# Computed mean nearest-neighbour distance and minimum optical phonon frequency for crystals that contain silicon

Below are mean nearest-neighbour distance and minimum optical phonon frequency of 6 crystals that contain silicon. The values come from SevenNet-0 calculations run in SevenNet. Mean atomic mass is not a calculated result. It follows from the formula.

```
crystal              mean nearest-neighbour distance (Å)  min. optical phonon at Γ (cm⁻¹)  mean atomic mass (u)
CaSi (Cmcm)                                         2.77                           117.21                  34.1
SrZrRu6Si4 (P6/mmm)                                 2.54                          -116.30                  74.8
NbFe6Si6 (P6/mmm)                                   2.40                            56.83                  45.9
Ni2CuSi (Heusler)                                   2.43                           157.29                  52.3
SrHfRu6Si4 (P6/mmm)                                 2.54                          -117.64                  82.1
SrTiRu6Si4 (P6/mmm)                                 2.53                          -121.51                  71.2
```

Mean atomic mass and minimum optical phonon frequency tend to move in opposite directions: where mean atomic mass is higher, minimum optical phonon frequency is usually lower. Compare SrZrRu6Si4 and SrTiRu6Si4: mean atomic mass is 74.8 u and 71.2 u, minimum optical phonon frequency is -116.30 cm⁻¹ and -121.51 cm⁻¹. So SrZrRu6Si4 has the higher mean atomic mass but the higher minimum optical phonon frequency. Read a negative number in the phonon table as an imaginary frequency. A mode of this kind shows that the structure is not stable in this arrangement. Calculations like these say nothing about synthesis. Some of the crystals listed exist only on paper.